**Crystals that contain tellurium and their effective hole mass, elastic constant C13, transverse speed of sound and maximum zone-centre phonon frequency without LO shift**

This table covers 9 crystals that contain tellurium. For each, it gives the effective hole mass, elastic constant C13, transverse speed of sound and maximum zone-centre phonon frequency without LO shift. We calculated them with r2SCAN in GPAW.

```
crystal     structure  hole mass (mₑ)  C13 (GPa)  transverse speed of sound (km/s)  max. phonon at Γ, no LO shift (cm⁻¹)
Li3NbTe3Se        R3m            1.13        7.2                               1.2                                   384
HgTe           P3_221            0.62       10.3                               1.1                                   174
NaAlTe2         I-42d            0.52       21.9                               1.5                                   331
NbCu3Te3Se        R3m            0.41       18.9                               2.0                                   299
NbAu3Te3Se        R3m            0.31       20.2                               1.5                                   270
ZnTe         wurtzite            0.28       25.1                               2.1                                   176
CdTe         wurtzite            0.25       26.7                               1.6                                   143
ZnCdTe2         P-4m2            0.22       37.0                               1.8                                   169
ZnCdHgTe3        P3m1            0.15       27.8                               1.6                                   175
```

The lowest maximum zone-centre phonon frequency without LO shift belongs to CdTe (143 cm⁻¹). The highest belongs to Li3NbTe3Se (384 cm⁻¹). In most cases, a higher maximum zone-centre phonon frequency without LO shift comes with a larger effective hole mass.

An exception is NbAu3Te3Se. Its maximum zone-centre phonon frequency without LO shift of 270 cm⁻¹ is higher than the 174 cm⁻¹ of HgTe. Its effective hole mass of 0.31 mₑ is smaller than the 0.62 mₑ of HgTe. With 174 cm⁻¹ and 175 cm⁻¹, HgTe and ZnCdHgTe3 hardly differ in maximum zone-centre phonon frequency without LO shift. In effective hole mass they clearly do, with 0.62 mₑ and 0.15 mₑ.